**Computed density of states near the Fermi level and Fermi velocity for crystals of space group I4/mmm**

Listed below are the density of states near the Fermi level and Fermi velocity of 19 crystals of space group I4/mmm, as calculated with PBEsol using CP2K. Mean atomic masses were obtained from the chemical formulas rather than from the calculations.

```
crystal,mean atomic mass (u),DOS within 0.2 eV of the Fermi level (states/eV per atom),mean Fermi velocity (×10⁵ m/s)
NbNi3,67.25,0.42,4.04
TaW2,182.88,0.40,7.99
AlAu2,140.31,0.24,11.45
VSi2,35.70,0.40,5.03
TaNi2,99.45,0.42,4.27
TaNiSi2,73.95,0.74,3.08
WGe2,109.70,0.30,4.68
NbPd3,103.04,0.47,4.60
LaSi2,65.03,0.46,6.72
Pd,106.42,1.53,4.22
AlAg3,87.65,0.29,11.07
YAu2,160.95,0.35,6.50
WMo2,125.25,0.56,7.27
Na3Hg,67.39,0.43,8.04
In2Ag,112.50,0.36,12.27
AlAg2,80.91,0.21,12.25
AlCu2,51.36,0.24,10.23
LiHf2,121.31,0.55,4.17
Hf2Cu,140.18,0.49,3.99
```

The densities of states near the Fermi level and Fermi velocities in the table are broadly anticorrelated: crystals with a higher density of states near the Fermi level mostly show a lower Fermi velocity. An exception to this trend is WMo2: its density of states near the Fermi level is higher than that of NbNi3 (0.56 states/eV per atom vs 0.42 states/eV per atom), yet its Fermi velocity is higher (7.27 ×10⁵ m/s vs 4.04 ×10⁵ m/s).

The tendency is also not followed by Na3Hg and WGe2. A higher density of states near the Fermi level is computed for Na3Hg (0.43 states/eV per atom) than for WGe2 (0.30 states/eV per atom), whereas the Fermi velocity of Na3Hg, 8.04 ×10⁵ m/s, is higher than that of WGe2, 4.68 ×10⁵ m/s. The density of states near the Fermi level ranges from 0.21 states/eV per atom for AlAg2 to 1.53 states/eV per atom for Pd. The density of states near the Fermi level varies non-monotonically down the group in the series AlCu2 0.24 states/eV per atom, AlAg2 0.21 states/eV per atom, AlAu2 0.24 states/eV per atom.